Calculated volume per atom and density for crystals that contain cadmium

For 12 crystals that contain cadmium, I calculated the volume per atom and density with PBE in VASP 6.6.1, and the results are in the table below. The average atomic mass column needs no calculation beyond the formula itself.

```
crystal            mean atomic mass (u)  volume per atom (Å³)  density (g/cm³)
Mg3Cd2Se5 (R-3m)                  69.26                  22.0             5.22
CdH2 (Cmmm)                       38.14                  19.6             3.24
Zn3CdTe4 (Pm)                    102.37                  31.2             5.46
CdBr (rock salt)                  96.16                  30.3             5.26
Cd2S5 (Imm2)                      55.02                  29.1             3.13
K2Cd (Pnnm)                       63.54                  54.9             1.92
Cd3O4 (C2/m)                      57.32                  14.5             6.56
Mg3CdSe4 (Cm)                     62.65                  27.7             3.76
Mg5CdO6 (P4/mmm)                  27.49                  10.5             4.36
MgCdSe2 (P-3m1)                   73.66                  22.4             5.45
CdTe4 (P-43m)                    124.56                  34.0             6.09
Mg3Cd2Te3 (Pm-3m)                 85.07                  27.4             5.15
```

There is a tendency for a higher mean atomic mass to come with a larger volume per atom. Mg3Cd2Se5 doesn't follow this. Its mean atomic mass is higher than that of Cd2S5 (69.26 u against 55.02 u), yet its volume per atom, 22.0 Å³, is smaller than the 29.1 Å³ of Cd2S5. Of all the crystals here, K2Cd has the largest volume per atom (54.9 Å³) and Mg5CdO6 the smallest (10.5 Å³).